Crystals that contain scandium and their calculated Poisson's ratio and heat capacity at 300 K

For 13 crystals that contain scandium, the Poisson's ratio and heat capacity at 300 K given in the table were obtained from PET-OMAD-S calculations performed with UPET 0.3.1.

<table>
<tr><th>crystal</th><th>Poisson's ratio</th><th>isobaric heat capacity at 300 K (J/(K·mol of atoms))</th></tr>
<tr><td>ScAl3N4 (Pm-3m)</td><td>0.19</td><td>17.9</td></tr>
<tr><td>ScInN2 (P4/mmm)</td><td>0.24</td><td>20.7</td></tr>
<tr><td>Y2ScGaN4 (R-3m)</td><td>0.32</td><td>20.7</td></tr>
<tr><td>Sc3SnB (Pm-3m)</td><td>0.18</td><td>22.0</td></tr>
<tr><td>ScCu2Si2 (I4/mmm)</td><td>0.29</td><td>22.6</td></tr>
<tr><td>Sc4As3P (Pm-3m)</td><td>0.26</td><td>23.3</td></tr>
<tr><td>ScIr (CsCl type)</td><td>0.33</td><td>23.5</td></tr>
<tr><td>Sc3TiRu4 (Im-3m)</td><td>0.33</td><td>23.6</td></tr>
<tr><td>Sc2ZnCd (Heusler)</td><td>0.30</td><td>24.4</td></tr>
<tr><td>ScNi2Sn (Heusler)</td><td>0.32</td><td>24.4</td></tr>
<tr><td>MgScAu2 (Heusler)</td><td>0.33</td><td>24.5</td></tr>
<tr><td>ScPd (CsCl type)</td><td>0.35</td><td>24.6</td></tr>
<tr><td>ScInAu2 (Heusler)</td><td>0.38</td><td>25.2</td></tr>
</table>

In general, a higher heat capacity at 300 K goes along with a higher Poisson's ratio in this set. For Sc4As3P and Y2ScGaN4 the tendency does not hold. With 23.3 J/(K·mol of atoms), the heat capacity at 300 K of Sc4As3P is higher than the 20.7 J/(K·mol of atoms) of Y2ScGaN4, yet its Poisson's ratio, 0.26, is lower than 0.32. Among the crystals in the table, ScInAu2 has the highest heat capacity at 300 K (25.2 J/(K·mol of atoms)), whereas ScAl3N4 has the lowest (17.9 J/(K·mol of atoms)).